# Band gaps of crystals that contain nitrogen

For 11 crystals that contain nitrogen, the band gaps were obtained from PBEsol+D3(BJ) calculations carried out in GPAW 26.7.0, and the results are compiled below. The crystal structures were not relaxed in these calculations but taken from a prior relaxation with r2SCAN. The mean atomic mass is not a calculated result but follows directly from the chemical formula.

| crystal | structure | mean atomic mass (u) | band gap (eV) |
|---|---|---|---|
| In2SbN | P3m1 | 91.35 | 0.00 |
| In3P2N | P3m1 | 70.07 | 0.00 |
| Al2Ga4Sb3N3 | Cm | 61.68 | 0.00 |
| HgNO3 | R3m | 52.52 | 0.00 |
| AlGaInN3 | P2_1 | 42.26 | 1.70 |
| AlGa4InN6 | P3 | 42.06 | 1.80 |
| Ge4P5N3 | R3 | 40.62 | 0.00 |
| Si3Ge3N8 | Pm | 29.59 | 3.36 |
| AlGa3B2N6 | Cm | 28.48 | 1.61 |
| BeSiN2 | Pna2_1 | 16.28 | 4.99 |
| NaN3 | R-3m | 16.25 | 3.98 |

A larger band gap is generally accompanied by a lower mean atomic mass, although the trend is not strict. This tendency is not followed by AlGaInN3 and Ge4P5N3. Although the band gap of AlGaInN3 is larger (1.70 eV against 0.00 eV), its mean atomic mass of 42.26 u is higher than the 40.62 u of Ge4P5N3. Whether all of these crystals can be synthesised is not established by calculations of this kind, and some are known only in theory.